Each row of the table is one of 13 point defects in crystals that contain zirconium. The columns hold gap between filled and empty levels and maximum atomic spin moment, and these were computed in VASP 6.6.1 with PBE. Before these calculations, each structure had been relaxed with PBEsol.

| crystal | crystal structure | defect | gap between filled and empty levels (eV) | max. spin moment of an atom (μB) |
|---|---|---|---|---|
| ZrHfSi2O8 | I-4m2 | Si vacancy (site 1 of 2), cell of 35 atoms | 0.00 | 0.7 |
| ZrO2 | I4_1/amd | Nb-doped, cell of 30 atoms | 0.00 | 0.6 |
| Ba3Zr2O7 | I4/mmm | O vacancy (site 2 of 3), cell of 23 atoms | 0.00 | 0.0 |
| ZrHfSO3 | Pmm2 | Zr interstitial, cell of 25 atoms | 0.00 | 0.0 |
| Zr2AuIrSn2 | R3m | Fe-doped, cell of 24 atoms | 0.00 | 0.8 |
| ZrHfTi2O8 | Pm | H interstitial, cell of 25 atoms | 0.00 | 0.3 |
| ZrHf3O8 | Pmm2 | Bi-doped, cell of 24 atoms | 0.04 | 0.2 |
| Zr3TiO8 | I-42m | H interstitial, cell of 25 atoms | 0.09 | 0.5 |
| ZrHfO4 | P-4m2 | 6.25% N, −1% biaxial strain in the (001) plane | 0.19 | 0.4 |
| ZrHfTiGeO8 | I-4 | Nb-doped, cell of 48 atoms | 0.21 | 0.8 |
| ZrHf2Si3N8 | P1 | N vacancy (site 1 of 8), cell of 27 atoms | 0.24 | 0.1 |
| Zr3GeO8 | I-42m | V-doped, cell of 24 atoms | 0.68 | 1.0 |
| ZrTiO4 | Pmc2_1 | 6.25% P | 0.76 | 0.3 |

Knowing the gap between filled and empty levels of a crystal here tells us little about its maximum atomic spin moment. The two are not clearly related.